Films that contain oxygen: maximum atomic spin moment and work function

The table below lists the maximum atomic spin moment and work function of 7 films that contain oxygen. All values were calculated with PBEsol in SIESTA. The geometries used here come from an earlier relaxation with r2SCAN.

```
crystal           crystal structure    film  max. spin moment of an atom (μB)  work function (eV)
Sr2VO4(001)                  I4/mmm  12.6 Å                               0.7               1.338
VO2(100)                   P4_2/mnm  11.3 Å                               1.3               5.715
La2CoCuO6(11-20)                R-3   8.2 Å                               2.0               5.190
Ba2FeBiO6(110)                Fm-3m  11.7 Å                               2.6               4.232
NbCrO4(100)                   I-4m2   5.8 Å                               2.6               4.617
Sr2FeO3(010)                   Immm   7.6 Å                               3.3               1.813
TiFeO3(0001)                    R-3   9.2 Å                               3.6               3.945
```

The maximum atomic spin moment ranges from 0.7 μB for Sr2VO4(001) to 3.6 μB for TiFeO3(0001). The work function and the maximum atomic spin moment appear to vary independently of each other within this set. The 3 crystals that contain iron have a mean maximum atomic spin moment of 3.2 μB. For the others, the mean is 1.6 μB.